**Computed lattice parameter b, lattice parameter a and effective electron mass for crystals of space group Ima2 that contain nitrogen**

Listed below are 7 crystals of space group Ima2 that contain nitrogen together with their lattice parameter b, lattice parameter a and effective electron mass, as calculated with PBEsol using VASP.

| crystal | b (Å) | a (Å) | electron mass (mₑ) |
|---|---|---|---|
| ZrZnN2 | 8.07 | 5.9701 | 0.9 |
| TiSnN2 | 7.86 | 5.8296 | 0.5 |
| MgZrN2 | 8.16 | 5.8836 | 0.5 |
| ZrSnN2 | 8.02 | 6.0040 | 0.4 |
| HfSnN2 | 8.01 | 5.9771 | 0.4 |
| RbYCdN2 | 8.68 | 8.2003 | 0.3 |
| GeSnN2 | 7.69 | 5.6267 | 0.3 |

A crystal with a larger lattice parameter a usually also has a larger lattice parameter b, with some exceptions. One counterexample is ZrSnN2, whose lattice parameter a of 6.0040 Å is larger than that of MgZrN2 (5.8836 Å). Its lattice parameter b of 8.02 Å is nevertheless smaller than the 8.16 Å found for MgZrN2.